All values in the table are calculated. They cover the elastic constant C13 and formation energy of 9 crystals that contain platinum and come from MACE-MPA-0 runs in MACE 0.3.16.

```
crystal      structure  C13 (GPa)  formation energy (eV/atom)
Ti3Pt3Si2Ge        P-6      142.2                     -0.8793
Al3NiPtIr         P4mm      196.1                     -0.8430
Ni6Pt2Si3Ge       P3m1      133.1                     -0.4290
Ni2Pt2RuSi4       P3m1      108.8                     -0.2785
Mn6PtIr          P-6m2        0.1                     -0.1792
NiPtS2           P-3m1       95.7                     -0.1047
CoNi9Pt2        P4/mmm      176.7                     -0.0408
MnCoPt6           R-3m      155.5                     -0.0093
NiPtRh6          P-6m2      158.0                      0.0421
```

We see no obvious link between formation energy and elastic constant C13 in this set. Al3NiPtIr has the highest elastic constant C13 in the table (196.1 GPa), and Mn6PtIr the lowest elastic constant C13 (0.1 GPa).